Crystals of three elements: mean nearest-neighbour distances

Calculated values of mean nearest-neighbour distances are tabulated for 7 crystals of three elements. The method is PET-OMat-S and the program UPET 0.3.1. Unlike the other columns, the mean atomic mass comes directly from the formula.

```
crystal,mean atomic mass (u),mean nearest-neighbour distance (Å)
Zr4Pt7Ge6 (Im-3m),127,2.696
HfFePd6 (P4/mmm),109,2.763
YVSi2 (Pmc2_1),49,2.540
ZnSiAs2 (I-42d),61,2.415
Cu2PtW (P4/mmm),127,2.666
Li8TaO6 (R-3),22,1.936
Si7Ge8Sn (Pm),56,2.431
```

The mean nearest-neighbour distance ranges from 1.936 Å for Li8TaO6 to 2.763 Å for HfFePd6. On the whole, the mean nearest-neighbour distance is larger where the mean atomic mass is higher. Compare ZnSiAs2 with YVSi2: the mean atomic mass is 61 u and 49 u respectively, so ZnSiAs2 has the higher mean atomic mass, yet its mean nearest-neighbour distance is smaller (2.415 Å against 2.540 Å).